# Band gap and lattice parameter a in crystals of space group I4_1md that contain silicon, calculated values

The table holds 8 crystals of space group I4_1md that contain silicon. It lists their band gap and lattice parameter a. Quantum ESPRESSO 7.5 was used to compute these with PBE. Mean atomic mass is taken from the formula. It is not part of the computed results.

| crystal | mean atomic mass (u) | band gap (eV) | a (Å) |
|---|---|---|---|
| LaNiSi | 75.2 | 0.000 | 4.1901 |
| TiSiN | 30.0 | 0.000 | 4.2367 |
| LaAlSi | 64.7 | 0.000 | 4.3224 |
| TaMoSi2Ge2 | 79.7 | 0.000 | 4.6813 |
| SiGeO4 | 27.5 | 2.728 | 6.1733 |
| TiSiO4 | 23.3 | 1.590 | 6.2488 |
| SnSiO4 | 35.1 | 2.173 | 6.4671 |
| HfSiO4 | 45.1 | 3.276 | 6.4708 |

Crystals with a larger lattice parameter a mostly have a larger band gap as well. This is a tendency, not a strict rule. An exception: TiSiO4 has a lattice parameter a of 6.2488 Å, above the 6.1733 Å of SiGeO4. Its band gap, 1.590 eV, is smaller than the 2.728 eV of SiGeO4. Split the table by whether the crystals contain oxygen. The 4 that do have a mean band gap of 2.442 eV. The rest have 0.000 eV.